Densities across a set of crystals that contain germanium

The table gives calculated values of the densities for 13 crystals that contain germanium. The calculations were done in SevenNet with SevenNet-l3i5. Unlike the other columns, the mean atomic mass was not calculated in the runs but simply worked out from the formula.

<table>
<tr><th>crystal</th><th>structure</th><th>mean atomic mass (u)</th><th>density (g/cm³)</th></tr>
<tr><td>AuHgGe8</td><td>C222</td><td>97.9</td><td>7.7</td></tr>
<tr><td>SiGe4Sn3</td><td>Fmm2</td><td>84.3</td><td>5.2</td></tr>
<tr><td>CdGeAs2</td><td>Pmn2_1</td><td>83.7</td><td>5.2</td></tr>
<tr><td>Ti3GeO8</td><td>Immm</td><td>28.7</td><td>4.6</td></tr>
<tr><td>SiGe2SnPb8</td><td>I4/mmm</td><td>162.5</td><td>8.5</td></tr>
<tr><td>Ge4Te2SeS</td><td>Pmm2</td><td>82.1</td><td>5.2</td></tr>
<tr><td>Li2AgGe</td><td>R-3m</td><td>48.6</td><td>5.2</td></tr>
<tr><td>Sr2GePbO6</td><td>Fm-3m</td><td>55.1</td><td>6.8</td></tr>
<tr><td>Ge13Sn</td><td>Cm</td><td>75.9</td><td>5.1</td></tr>
<tr><td>SiGePbO6</td><td>P2</td><td>44.9</td><td>4.1</td></tr>
<tr><td>Si3Ge3N8</td><td>Cc</td><td>29.6</td><td>4.2</td></tr>
<tr><td>HfPtGe2</td><td>Pmn2_1</td><td>129.7</td><td>11.8</td></tr>
<tr><td>SiGe2Sn</td><td>R3m</td><td>73.0</td><td>4.8</td></tr>
</table>

Looking at the density, the two ends of the range are HfPtGe2 with 11.8 g/cm³ and SiGePbO6 with 4.1 g/cm³. As a rough trend, the density is higher for crystals whose mean atomic mass is higher. SiGe4Sn3 and Sr2GePbO6 go against this tendency. SiGe4Sn3 has the higher mean atomic mass of the two (84.3 u against 55.1 u), but its density (5.2 g/cm³) is lower than that of Sr2GePbO6 (6.8 g/cm³). Each atom in SiGe4Sn3 occupies 27.16 Å³, while in Sr2GePbO6 it occupies 13.54 Å³. Since density is the mean atomic mass over the volume per atom, this extra space makes SiGe4Sn3 less dense than Sr2GePbO6, even though its atoms are heavier. A further exception is Ge13Sn. Its mean atomic mass is higher than that of Li2AgGe (75.9 u compared with 48.6 u), yet its density (5.1 g/cm³) is lower than that of Li2AgGe (5.2 g/cm³).